**Computed shear modulus, elastic constant C33 and density across crystals of space group P-4m2**

The table below lists the shear modulus, elastic constant C33 and density of 14 crystals of space group P-4m2. All values were calculated with PBEsol in VASP.

| crystal | shear modulus (GPa) | C33 (GPa) | density (g/cm³) |
|---|---|---|---|
| Mg2ZnCdTe4 | 14 | 54 | 4.8 |
| ZnCd2HgTe4 | 16 | 57 | 6.4 |
| KYCdN2 | 20 | 60 | 4.1 |
| Hg4TeS3 | 13 | 63 | 7.7 |
| CuAgCl2 | 5 | 67 | 4.7 |
| In3AgP2Te2 | 20 | 74 | 5.5 |
| In3CuP2Te2 | 25 | 80 | 5.5 |
| AlGa2InAs4 | 37 | 100 | 5.0 |
| Al3BSb4 | 33 | 103 | 4.6 |
| AlGa3As2N2 | 60 | 142 | 5.4 |
| MgZnO2 | 42 | 149 | 4.3 |
| GaIn3N4 | 61 | 196 | 6.8 |
| Pd2NCl | 24 | 263 | 7.3 |
| Nb2Co2SiGe | 110 | 352 | 7.6 |

By and large, the shear modulus and the elastic constant C33 rise together here: where the shear modulus is higher, the elastic constant C33 is usually higher too. Compare ZnCd2HgTe4 with CuAgCl2. The shear modulus is 16 GPa for ZnCd2HgTe4 and 5 GPa for CuAgCl2, so ZnCd2HgTe4 has the higher shear modulus. Even so, its elastic constant C33 is lower: 57 GPa against 67 GPa. The shear modulus spans a range from 5 GPa for CuAgCl2 up to 110 GPa for Nb2Co2SiGe, which mark the lowest and highest values in the set.